## A comparison of crystals of space group P4mm by bulk modulus and elastic constant C33

My calculations with PET-OMat-S in UPET 0.3.1 gave the bulk modulus and elastic constant C33 of the 11 crystals of space group P4mm shown in the table. Unlike the other columns, the mean atomic mass comes from the formula and not from the calculations.

```
crystal     mean atomic mass (u)  bulk modulus (GPa)  C33 (GPa)
KTaSO2                     56.82               65.70         59
Cu3TeSe                    79.44               69.78        101
MnFeCoNi                   57.10               79.80        196
CeDyFe2Si2                 78.41               90.96        115
Cd3CoCu3Ag                 86.83               91.83        109
Fe2Cu2SbAs                 72.58               93.49        167
MnFeNi2                    57.04              132.27        178
Al3FeNi3Ag                 52.59              148.97        176
Al3GaFeNi3                 47.82              159.63        194
AlGaInN3                   42.26              166.45        230
TiTaNbCo9                  71.01              208.44        291
```

When I compared the elastic constant C33 with the bulk modulus, a higher elastic constant C33 was most of the time linked to a higher bulk modulus. I noticed at least one case that does not fit. With 196 GPa, the elastic constant C33 of MnFeCoNi is higher than the 167 GPa of Fe2Cu2SbAs, but the bulk modulus of MnFeCoNi is lower, at 79.80 GPa against 93.49 GPa. If I only take the 3 crystals that contain aluminium, the mean bulk modulus is 158.35 GPa. The other crystals give a mean of 104.03 GPa.